Computed defect formation energy, maximum shift of a host atom and outward shift of the neighbours for point defects in crystals that contain sulfur

Using UPET, the defect formation energy, maximum shift of a host atom and outward shift of the neighbours of 11 point defects in crystals that contain sulfur were calculated with PET-OMat-S+D3(BJ). The results are tabulated below.

\begin{tabular}{lrrrrr}
\hline
crystal & crystal structure & defect & defect formation energy (eV) & max. shift of a host atom (Å) & mean outward shift of neighbours (Å) \\
\hline
Mg2SeS & P-4m2 & S-on-Se antisite, cell of 32 atoms & -0.565 & 0.09 & -0.09 \\
Sb2Te2S & R3m & Te vacancy (3-fold site), cell of 34 atoms & 1.391 & 0.19 & -0.18 \\
InS & R3m & S vacancy (site 1 of 2), cell of 27 atoms & 2.445 & 0.32 & -0.29 \\
Ga4SeS3 & P3m1 & Ga-on-Se antisite, cell of 32 atoms & 2.906 & 0.22 & -0.07 \\
MgZn5Se3S3 & P3m1 & Zn vacancy (site 4 of 5), cell of 35 atoms & 3.138 & 0.18 & -0.16 \\
MgZn2CdS4 & P3m1 & Cd vacancy, cell of 31 atoms & 3.571 & 0.20 & -0.19 \\
PtSnS4 & P-3m1 & Pt vacancy, cell of 23 atoms & 3.780 & 0.79 & -0.16 \\
WSeS & P-3m1 & S vacancy, cell of 23 atoms & 3.839 & 0.05 & -0.04 \\
W4Se7S & P3m1 & S-on-W antisite (site 4 of 4), cell of 36 atoms & 4.074 & 0.09 & 0.06 \\
MgSc4ZnS8 & F-43m & Zn-on-Sc antisite, cell of 28 atoms & 4.799 & 0.05 & -0.03 \\
WMo3Se6S2 & Cm & Mo vacancy (site 3 of 3), cell of 23 atoms & 5.072 & 0.24 & -0.05 \\
\hline
\end{tabular}

Of the listed crystals, the S-on-W antisite in W4Se7S has the largest outward shift of the neighbours, at 0.06 Å, and the S vacancy in InS the smallest, at −0.29 Å. Where the outward shift of the neighbours is larger, the defect formation energy is usually higher too.

An exception is seen for the S-on-Se antisite in Mg2SeS and the Cd vacancy in MgZn2CdS4: the S-on-Se antisite in Mg2SeS has the larger outward shift of the neighbours of the two (−0.09 Å against −0.19 Å), yet its defect formation energy is lower (−0.565 eV against 3.571 eV). Averaged over the 3 crystals that contain tungsten, the outward shift of the neighbours is −0.01 Å. The remaining crystals average −0.15 Å.

The defect energies refer to the pure elements as the source and sink of exchanged atoms. The defects are neutral.